The Fermi velocity and density of states near the Fermi level below are computed values. We got them with PBE in FLEUR, for 13 crystals that contain carbon. The structures weren't relaxed with the same method. That was done beforehand with PBEsol. The mean atomic mass is just the formula, worked out. No calculation needed.

| crystal | structure | mean Fermi velocity (×10⁵ m/s) | mean atomic mass (u) | DOS within 0.2 eV of the Fermi level (states/eV per atom) |
|---|---|---|---|---|
| TiNbC | P3m1 | 2.6 | 51 | 0.967 |
| VMoC2 | P-3m1 | 3.1 | 43 | 0.730 |
| TaVCN | P3m1 | 2.9 | 64 | 0.656 |
| Ti2C | R-3m | 2.9 | 36 | 0.614 |
| VWC2 | R-3m | 5.7 | 65 | 0.520 |
| TiVC2 | P4/mmm | 4.4 | 31 | 0.415 |
| TaMoAsC | P3m1 | 3.1 | 91 | 0.383 |
| TiTaC2 | P-4m2 | 5.5 | 63 | 0.353 |
| NbAlPC | P3m1 | 5.3 | 41 | 0.353 |
| HfNbC2 | P-3m1 | 5.3 | 74 | 0.329 |
| Nb2CO | R-3m | 7.3 | 53 | 0.293 |
| ZrWC2 | R-3m | 6.0 | 75 | 0.285 |
| ZrHfCN | R3m | 8.6 | 74 | 0.240 |

- Now compare the density of states near the Fermi level with the Fermi velocity. A higher density of states near the Fermi level mostly comes with a lower Fermi velocity.
- Here's an exception. The density of states near the Fermi level of VWC2, 0.520 states/eV per atom, is higher than the 0.353 states/eV per atom of NbAlPC. Even so, the Fermi velocity of VWC2 is higher: 5.7 ×10⁵ m/s, where NbAlPC has 5.3 ×10⁵ m/s.
- Put VMoC2 and Ti2C side by side as well. Density of states near the Fermi level: 0.730 states/eV per atom for VMoC2, 0.614 states/eV per atom for Ti2C. So VMoC2 is the one with the higher density of states near the Fermi level. Fermi velocity: 3.1 ×10⁵ m/s for VMoC2, 2.9 ×10⁵ m/s for Ti2C. Here the Fermi velocity of VMoC2 is the higher one.